Calculated mean nearest-neighbour distance and shear modulus for crystals that contain oxygen

For 6 crystals that contain oxygen, the table gives the mean nearest-neighbour distance and shear modulus as calculated with SevenNet-l3i5 in SevenNet 0.13.0.

```
crystal,structure,mean nearest-neighbour distance (Å),shear modulus (GPa)
AlFe3O6,R3,1.9476,89
Ca2Ge3O8,C2/m,1.9655,56
ScZnAlO4,Imma,1.9757,79
GaInO3,P6_3/mmc,2.0156,70
Ca2MgZn3O6,R3,2.0305,29
Sn2CO,R-3m,2.4363,15
```

Looking at the shear modulus column, the highest value belongs to AlFe3O6 (89 GPa) and the lowest to Sn2CO (15 GPa). In most cases, a crystal with a larger mean nearest-neighbour distance has a lower shear modulus. The tendency does not hold for ScZnAlO4 and Ca2Ge3O8: ScZnAlO4 has the larger mean nearest-neighbour distance, 1.9757 Å against 1.9655 Å, but a higher shear modulus, 79 GPa against 56 GPa. AlFe3O6 and Ca2Ge3O8 have nearly the same mean nearest-neighbour distance (1.9476 Å and 1.9655 Å), but clearly different values of shear modulus: 89 GPa and 56 GPa.